# Crystals of space group P4/mmm that contain bromine compared by density, band gap and lattice parameter a

Take 8 crystals of space group P4/mmm that contain bromine. Their density, band gap and lattice parameter a, as listed below, were obtained from SCAN calculations in VASP 6.6.1.

```
crystal    density (g/cm³)  band gap (eV)  a (Å)
CsSnBrCl2             3.70          0.694  5.555
CsPbI2Br              4.76          1.565  6.329
CsSnI2Br              4.31          0.373  6.236
RbPbI2Br              4.44          1.552  6.317
Ca2SnPBr3             3.80          0.000  5.925
KBaI2Br               3.02          3.811  6.732
CsGeI2Br              4.55          0.516  5.952
Mg2SnPBr3             4.08          0.000  5.606
```

KBaI2Br has the largest lattice parameter a here, 6.732 Å. CsSnBrCl2 has the smallest, 5.555 Å. Now compare the lattice parameter a with the band gap. Crystals whose lattice parameter a is larger mostly have a larger band gap too. This is a tendency, not a strict rule. CsSnI2Br and CsSnBrCl2 break the pattern. The lattice parameter a of CsSnI2Br is larger: 6.236 Å against 5.555 Å. But its band gap is smaller: 0.373 eV against 0.694 eV. Group the crystals. The 5 that contain iodine have a mean lattice parameter a of 6.313 Å. The remaining ones have a mean of 5.695 Å. In the series CsGeI2Br 5.952 Å, CsSnI2Br 6.236 Å, CsPbI2Br 6.329 Å, one element is swapped for the next one down its group. Each swap raises the lattice parameter a.